The density, formation energy, mean nearest-neighbour distance and band gap shown here for 9 crystals that contain rhodium were not measured but calculated, with HSE06 as implemented in VASP 6.6.1.

```json
[
  {"crystal": "RhIr3Sb4Se4", "structure": "R3", "density (g/cm³)": 10.40, "formation energy (eV/atom)": -0.704, "mean nearest-neighbour distance (Å)": 2.5589, "band gap (eV)": 1.6},
  {"crystal": "RhSbS", "structure": "P2_13", "density (g/cm³)": 7.82, "formation energy (eV/atom)": -0.795, "mean nearest-neighbour distance (Å)": 2.4578, "band gap (eV)": 1.5},
  {"crystal": "RhIrSb2Se2", "structure": "P2_1", "density (g/cm³)": 9.79, "formation energy (eV/atom)": -0.733, "mean nearest-neighbour distance (Å)": 2.5564, "band gap (eV)": 1.4},
  {"crystal": "RhSbSe", "structure": "P2_13", "density (g/cm³)": 8.57, "formation energy (eV/atom)": -0.790, "mean nearest-neighbour distance (Å)": 2.5569, "band gap (eV)": 1.2},
  {"crystal": "LiYRhSb", "structure": "F-43m", "density (g/cm³)": 7.45, "formation energy (eV/atom)": -1.056, "mean nearest-neighbour distance (Å)": 2.8527, "band gap (eV)": 1.1},
  {"crystal": "ScRhTe", "structure": "half-Heusler", "density (g/cm³)": 7.48, "formation energy (eV/atom)": -1.375, "mean nearest-neighbour distance (Å)": 2.7084, "band gap (eV)": 1.1},
  {"crystal": "ScRhS", "structure": "half-Heusler", "density (g/cm³)": 5.89, "formation energy (eV/atom)": -1.242, "mean nearest-neighbour distance (Å)": 2.5451, "band gap (eV)": 0.4},
  {"crystal": "Au3Rh", "structure": "Cu3Au type", "density (g/cm³)": 17.45, "formation energy (eV/atom)": 0.188, "mean nearest-neighbour distance (Å)": 2.8581, "band gap (eV)": 0.0},
  {"crystal": "PtRhSi", "structure": "half-Heusler", "density (g/cm³)": 12.34, "formation energy (eV/atom)": -0.998, "mean nearest-neighbour distance (Å)": 2.4245, "band gap (eV)": 0.0}
]
```

The density and the formation energy tended to rise together: where the density was higher, the formation energy was usually higher as well. A comparison of PtRhSi and RhIrSb2Se2 gave a contrary result: PtRhSi had a higher density (12.34 g/cm³, against 9.79 g/cm³ for RhIrSb2Se2), but its formation energy was lower (−0.998 eV/atom, against −0.733 eV/atom). The formation energy ranged from −1.375 eV/atom for ScRhTe to 0.188 eV/atom for Au3Rh.